**Hafnium vacancies and their outward shift of the neighbours, defect formation energy and density of states near the Fermi level**

We calculated the outward shift of the neighbours, defect formation energy and density of states near the Fermi level of 13 hafnium vacancies with r2SCAN in VASP. The results are collected in the table below.

| crystal | crystal structure | defect | mean outward shift of neighbours (Å) | defect formation energy (eV) | DOS within 0.4 eV of the Fermi level (states/eV per atom) |
|---|---|---|---|---|---|
| Hf2Mo2C3 | R3m | Hf vacancy (3-fold site), cell of 27 atoms | -0.06 | 4.01 | 0.44 |
| SrHfB2C2 | P-3m1 | Hf vacancy, cell of 23 atoms | -0.05 | 1.39 | 0.18 |
| HfV2 | cubic Laves | Hf vacancy, cell of 23 atoms | 0.11 | 3.13 | 1.38 |
| Hf2Pd | I4/mmm | Hf vacancy, cell of 26 atoms | 0.02 | 3.59 | 0.78 |
| ZrHf4N5 | C2/m | Hf vacancy (site 1 of 2), cell of 29 atoms | 0.11 | 1.58 | 0.22 |
| Hf8N5 | P-4m2 | Hf vacancy (site 4 of 4), cell of 25 atoms | 0.03 | 0.98 | 0.45 |
| Hf4BC3 | Pm-3m | Hf vacancy (next to 2 B and 4 C), cell of 31 atoms | 0.09 | 9.05 | 0.31 |
| HfTa2C3 | P-3m1 | Hf vacancy, cell of 23 atoms | 0.07 | 6.10 | 0.24 |
| Hf2InC | P6_3/mmc | Hf vacancy, cell of 31 atoms | 0.12 | 5.28 | 0.40 |
| HfAu2 | I4/mmm | Hf vacancy, cell of 26 atoms | -0.02 | 1.30 | 0.29 |
| ZrHf3C2N2 | Pmm2 | Hf vacancy (site 2 of 3), cell of 31 atoms | 0.12 | 4.90 | 0.15 |
| HfTa2NbC4 | Cmmm | Hf vacancy, cell of 31 atoms | 0.03 | 5.48 | 0.25 |
| HfTiN2 | Pmmn | Hf vacancy, cell of 31 atoms | 0.06 | 2.65 | 0.36 |

The outward shift of the neighbours does not follow the density of states near the Fermi level in any clear way for these crystals. Among these crystals, the density of states near the Fermi level ranges from 0.15 states/eV per atom for the Hf vacancy in ZrHf3C2N2 to 1.38 states/eV per atom for the Hf vacancy in HfV2.